# Density and volume per atom for a set of crystals with the rutile structure

The table lists the density and volume per atom of 10 crystals with the rutile structure, calculated with PBE in VASP. Mean atomic mass is determined by the formula and was not computed.

```
crystal  density (g/cm³)  mean atomic mass (u)  volume per atom (Å³)
SnC2               5.068                    48                  15.6
MgF2               3.065                    21                  11.2
As2Se              5.076                    76                  24.9
GeBi2              8.147                   164                  33.3
Mg2O               2.492                    22                  14.3
Rb2Al              1.797                    66                  61.0
Cs2H               2.741                    89                  53.9
SbI2               4.849                   125                  42.9
TiTe2              5.851                   101                  28.7
NaBe2              1.033                    14                  22.0
```

The density of GeBi2, 8.147 g/cm³, is the maximum of the set. The minimum, 1.033 g/cm³, belongs to NaBe2. In most cases the mean atomic mass is higher where the density is higher. Compared with Cs2H, SnC2 has a higher density (5.068 g/cm³ against 2.741 g/cm³), while its mean atomic mass is lower (48 u against 89 u). The volume per atom of Cs2H (53.9 Å³) exceeds that of SnC2 (15.6 Å³). Because density is mean atomic mass over volume per atom, this is why Cs2H is less dense although its atoms are heavier.

The densities reported here are likely slightly low, since PBE usually gives volumes slightly above measured ones.